### Films that contain oxygen: ionisation energy and electron affinity

The values in the table come from HISS calculations in the unnamed plane-wave code and give the ionisation energy and electron affinity of 10 films that contain oxygen. For the structures, we rely on a prior relaxation with HSE06.

| crystal | crystal structure | film | ionisation energy (eV) | electron affinity (eV) |
|---|---|---|---|---|
| SrCa4O5(010) | C2/m | 6.8 Å | 4.9 | 1.0 |
| Li2O(311) | antifluorite | 9.7 Å | 5.6 | 1.1 |
| CaO2(010) | C2/c | 7.1 Å | 5.7 | 1.1 |
| MoO2(111) | fluorite | 8.5 Å | 7.0 | 3.5 |
| La2MgMnO6(11-20) | R-3 | 8.2 Å | 7.5 | 3.8 |
| CaWO4(101) | I4_1/a | 14.2 Å | 8.0 | 1.3 |
| Y2ZnNiO6(11-20) | R-3 | 5.4 Å | 8.0 | 5.4 |
| CoAs2O6(11-20) | P-31m | 9.6 Å | 9.3 | 4.6 |
| GeO2(10-11) | P3_121 | 6.9 Å | 9.6 | 5.2 |
| ZnMoO4(110) | P2/c | 7.2 Å | 9.7 | 5.0 |

The ionisation energy is highest for ZnMoO4(110), at 9.7 eV, and lowest for SrCa4O5(010), at 4.9 eV. On the whole, the ionisation energy rises with the electron affinity, with some exceptions. Y2ZnNiO6(11-20) and ZnMoO4(110) go against this tendency: Y2ZnNiO6(11-20) has the larger electron affinity (5.4 eV against 5.0 eV), yet its ionisation energy is lower (8.0 eV against 9.7 eV). Averaged over the 3 crystals that contain calcium, the ionisation energy is 6.2 eV, compared with 8.1 eV for the rest.